For 12 crystals of space group Amm2, the table gives the density and mean nearest-neighbour distance as calculated with LDA in CP2K 2026.2.

```
crystal     density (g/cm³)  mean nearest-neighbour distance (Å)
Ga3AlAs4                5.0                                 2.43
KLaTi2O6                5.3                                 2.07
Al3InN4                 4.6                                 1.90
InFeH2O4                5.2                                 1.59
Mg6SnSb                 3.5                                 3.03
Al4SiSnO10              4.4                                 1.81
AlIn3P4                 4.4                                 2.44
ScCuSn2O6               5.8                                 1.97
MoSnO5                  5.1                                 1.88
Ga8As5P3                5.0                                 2.38
InB5As6                 4.5                                 1.98
In4Sb3As                5.8                                 2.71
```

The mean nearest-neighbour distance says little about the density in this set of crystals. Similar mean nearest-neighbour distance does not mean similar density: ScCuSn2O6 and InB5As6 have 1.97 Å and 1.98 Å, but 5.8 g/cm³ and 4.5 g/cm³.